Elastic constant C12, band gap and formation energy of crystals that contain arsenic

For 6 crystals that contain arsenic, the elastic constant C12, band gap and formation energy were calculated with LAK using VASP, and the results are collected in the table below. The mean atomic mass is determined by the formula and does not depend on the calculations.

```
crystal           C12 (GPa)  band gap (eV)  formation energy (eV/atom)  mean atomic mass (u)
Al3As2P (I-4m2)        23.9           2.20                     -0.6362                    44
Mg3As2 (P-3m1)         49.6           1.58                     -0.6203                    45
Al2InAsP2 (P3m1)       46.0           1.45                     -0.5668                    51
AlInAs2 (P-4m2)        23.4           1.35                     -0.5012                    73
K2Ca2BiAs (P4mm)        5.1           1.26                     -0.8205                    74
Al3Sb2As (P3m1)        31.5           0.93                     -0.3143                    67
```

Mg3As2 has the highest elastic constant C12 in the table, at 49.6 GPa, whereas the lowest elastic constant C12 belongs to K2Ca2BiAs, at 5.1 GPa. If the crystals are compared in pairs, the one with the higher mean atomic mass usually has the lower elastic constant C12. The trend does not hold everywhere. Compare Al2InAsP2 and Al3As2P, with a mean atomic mass of 51 u and 44 u respectively. Although Al2InAsP2 has the higher mean atomic mass, its elastic constant C12 of 46.0 GPa is higher than the 23.9 GPa found for Al3As2P. AlInAs2 and K2Ca2BiAs have nearly the same mean atomic mass (73 u and 74 u), but clearly different values of elastic constant C12: 23.4 GPa and 5.1 GPa.